The table lists the minimum optical phonon frequency, estimated Vickers hardness and band gap of 13 crystals that contain arsenic, calculated with PBE in CP2K 2026.2. The mean atomic mass in the table is determined by the composition alone and is not an output of the calculations.

```
crystal      structure  min. optical phonon at Γ (cm⁻¹)  mean atomic mass (u)  estimated Vickers hardness (GPa)  band gap (eV)
B3AsPN            P3m1                           151.78                    25                             12.63          0.000
Al2GaAsP2         Imm2                            97.47                    43                              7.00          1.543
Al4AsP3          P-43m                           122.43                    34                              6.99          1.399
GaIn2AsN2         Imm2                            80.01                    67                              6.80          0.000
AlAs          wurtzite                            71.92                    51                              5.93          1.684
Al4SbAs2P        I-42m                            91.20                    51                              5.92          1.249
Ga4SbAs2P        I-42m                            74.68                    73                              5.87          0.158
Ga3In2As2P3         Cm                            50.73                    68                              5.67          0.366
Al3SbAs2         I-4m2                            72.75                    59                              5.46          1.113
Al2InAs2N        I-4m2                            55.45                    55                              5.33          0.000
AlIn2AsP2         P3m1                            45.62                    66                              5.00          0.423
Al4Sb3As         P-43m                            71.27                    69                              4.85          0.702
GaIn2Sb2As        Imm2                            39.94                   103                              3.48          0.000
```

The highest estimated Vickers hardness in the table is found for B3AsPN, with 12.63 GPa. The lowest estimated Vickers hardness is that of GaIn2Sb2As, with 3.48 GPa. With some exceptions, the crystals with a higher minimum optical phonon frequency are also those with a higher estimated Vickers hardness. One deviation concerns Ga4SbAs2P and AlAs: with 74.68 cm⁻¹ against 71.92 cm⁻¹, Ga4SbAs2P has the higher minimum optical phonon frequency, yet its estimated Vickers hardness, 5.87 GPa, is lower than the 5.93 GPa of AlAs. The mean estimated Vickers hardness is 8.25 GPa over the 3 entries that contain nitrogen and 5.62 GPa over all other entries.